Films that contain titanium: calculated density of states near the Fermi level and surface energy

The table below lists the density of states near the Fermi level and surface energy of 7 films that contain titanium, calculated with r2SCAN in the unnamed code.

```
crystal           crystal structure    film  DOS within 0.2 eV of the Fermi level (states/eV per atom)  surface energy (J/m²)
TiSi(110)                      Pnma   4.7 Å                                                        0.8                    1.9
TiAl4Co(010)                   Amm2   5.9 Å                                                        0.8                    1.8
TiAlCoRu(110)                 F-43m   8.3 Å                                                        0.5                    2.8
HfTiNbN3(11-20)                P3m1   9.3 Å                                                        0.4                    2.5
Hf2Ti2C3N(11-20)               R-3m   6.3 Å                                                        0.4                    3.3
Hf2TiN3(100)                 P2_1/m  16.2 Å                                                        0.4                    2.6
ZrTiC2(11-20)                  R-3m   8.0 Å                                                        0.4                    3.5
```

- On the whole, the density of states near the Fermi level tends to fall as the surface energy rises.
- The tendency does not hold for TiAlCoRu(110) and HfTiNbN3(11-20). The surface energy is 2.8 J/m² for TiAlCoRu(110) and 2.5 J/m² for HfTiNbN3(11-20), while the density of states near the Fermi level is 0.5 states/eV per atom and 0.4 states/eV per atom respectively, so the density of states near the Fermi level of TiAlCoRu(110) is higher.
- ZrTiC2(11-20) tops the table for surface energy with 3.5 J/m², while TiAl4Co(010) comes last with 1.8 J/m².